The table lists maximum gap near the Fermi level and distance to the site's neighbours for 8 point defects in crystals that contain indium. All values were calculated with PBE in SIESTA.

```
crystal	crystal structure	defect	max. gap near the Fermi level (eV)	mean distance to neighbours (Å)
In5AsP4	I-4m2	20% Cd	0.28	2.60
GaIn3P4	Amm2	6.25% Se	0.31	2.73
Ga2In5P7	Imm2	Sn-doped, cell of 28 atoms	0.35	2.63
InHF2	P4/mmm	Sn-doped, cell of 32 atoms	0.75	1.79
GaInSeS	–	As-doped, sheet, cell of 36 atoms	0.88	2.51
ScInN2	R-3m	25% Ti, +1.6% biaxial strain in the (0001) plane	0.92	2.24
Sc2InN3	P-3m1	O-doped, cell of 24 atoms	1.06	2.35
ScGa2InO6	R3	12.5% Sn	2.03	2.19
```

GaIn3P4 with 6.25% Se has the largest distance to the site's neighbours in the table, at 2.73 Å. Sn-doped InHF2 has the smallest, at 1.79 Å. A tendency is seen: as the maximum gap near the Fermi level rises, the distance to the site's neighbours mostly falls. Compare O-doped Sc2InN3 (maximum gap near the Fermi level 1.06 eV, distance to the site's neighbours 2.35 Å) with Sn-doped InHF2 (maximum gap near the Fermi level 0.75 eV, distance to the site's neighbours 1.79 Å). O-doped Sc2InN3 has the larger maximum gap near the Fermi level, yet the larger distance to the site's neighbours. Averaged over the 3 crystals that contain phosphorus, the distance to the site's neighbours is 2.65 Å. Over the remaining crystals it is 2.22 Å.